For this table I ran GPAW 26.7.0 with SCAN on 8 crystals of space group Cm and took their band gaps from the output. The crystal structures I started from were relaxed with PBE+D3(BJ). I added the mean atomic mass for comparison, but it comes straight from the formula rather than from the calculations.

| crystal | band gap (eV) | mean atomic mass (u) |
|---|---|---|
| ScBi2SbTe6 | 0.624 | 135.03 |
| HfSnTeSe3 | 0.000 | 110.29 |
| Bi2Sb2Te2SeS3 | 0.378 | 109.18 |
| In4Te2SeS | 0.551 | 103.19 |
| Ga4Te2SeS | 0.719 | 80.64 |
| Ga3Se2S | 1.423 | 66.53 |
| Mo3SeS5 | 0.823 | 58.57 |
| ZrMo2S6 | 0.000 | 52.83 |

Band gap and mean atomic mass don't seem to be connected here in any obvious way.